A comparison of crystals that contain bromine by volume per atom, effective hole mass and band gap

I used SIESTA with LDA to calculate the volume per atom, effective hole mass and band gap for 16 crystals that contain bromine. The table gives the values I obtained. The mean atomic mass follows from the formula of each crystal and was not obtained from the calculations.

```
crystal	mean atomic mass (u)	volume per atom (Å³)	hole mass (mₑ)	band gap (eV)
Ti2BrN2Cl (R3m)	40	14.75	0.80	0.565
Cr2Ag6BrClO8 (P4mm)	55	15.05	1.00	0.829
Ta2PdBr3N3 (Cm)	83	17.28	0.59	0.450
NaLi5Br2Cl4 (C2/m)	30	17.71	1.04	5.363
NaBrF (I4/mmm)	41	17.83	1.01	0.412
BiSb3Br4O4 (I4mm)	80	19.08	0.79	1.373
BiSbBr2O2 (Imma)	87	19.34	1.16	1.480
Bi3SbBr4O4 (I4mm)	94	19.56	2.86	1.521
ZrBrN (Pmmn)	62	20.34	0.63	1.641
KMgHBr2 (Pmmm)	45	21.91	1.37	3.924
Cu5AuBr6 (P3m1)	83	22.13	0.55	0.416
CuAgBr2 (P3m1)	83	24.10	0.53	0.680
Mg4AsBr4Cl (P-6)	53	26.34	1.77	2.022
Mg4AsBr5 (P-62m)	57	27.42	1.50	1.909
Rb2TeBrCl5 (I4mm)	62	27.60	1.33	1.838
Rb2TeBr5Cl (I4mm)	82	30.69	1.07	1.495
```

Crystals with a larger effective hole mass mostly have a larger band gap as well, though this is a tendency and not a strict rule. I noticed at least one case that does not fit. With 2.86 mₑ, the effective hole mass of Bi3SbBr4O4 is larger than the 1.04 mₑ of NaLi5Br2Cl4, but the band gap of Bi3SbBr4O4 is smaller, at 1.521 eV against 5.363 eV. NaBrF is another exception: its effective hole mass is larger than that of ZrBrN (1.01 mₑ against 0.63 mₑ), but its band gap is smaller (0.412 eV against 1.641 eV). The mean band gap is 2.618 eV among the 3 crystals that contain magnesium and 1.389 eV among those that do not.